## Computed mean nearest-neighbour distance and band gap of sheets that contain platinum

For each of 10 sheets that contain platinum, the table gives the mean nearest-neighbour distance and band gap as calculated with PBE in CP2K.

| crystal | mean nearest-neighbour distance (Å) | band gap (eV) |
|---|---|---|
| PtTeS | 2.552 | 0.000 |
| PtWSe4 | 2.553 | 0.000 |
| CuPt3Se4 | 2.472 | 0.000 |
| ZrPtSe4 | 2.601 | 0.248 |
| Pt4Te2SeS5 | 2.456 | 0.991 |
| Pd2PtSeS5 | 2.418 | 1.274 |
| Pt4Se5S3 | 2.458 | 1.413 |
| Pt4Se3S5 | 2.436 | 1.508 |
| PtO2 | 2.057 | 1.605 |
| Pt3SeS5 | 2.421 | 1.715 |

- Although CuPt3Se4 and Pt4Te2SeS5 match closely in mean nearest-neighbour distance (2.472 Å against 2.456 Å), their band gap is clearly different (0.000 eV against 0.991 eV).
- Where the mean nearest-neighbour distance is larger, the band gap is mostly smaller.
- The tendency does not hold for ZrPtSe4 and PtTeS. With 2.601 Å against 2.552 Å, ZrPtSe4 has the larger mean nearest-neighbour distance, but its band gap, 0.248 eV, is larger than that of PtTeS, 0.000 eV.
- Pt4Se3S5 and Pd2PtSeS5 likewise do not follow the tendency. With 2.436 Å against 2.418 Å, Pt4Se3S5 has the larger mean nearest-neighbour distance, while its band gap, 1.508 eV, is larger than the 1.274 eV of Pd2PtSeS5.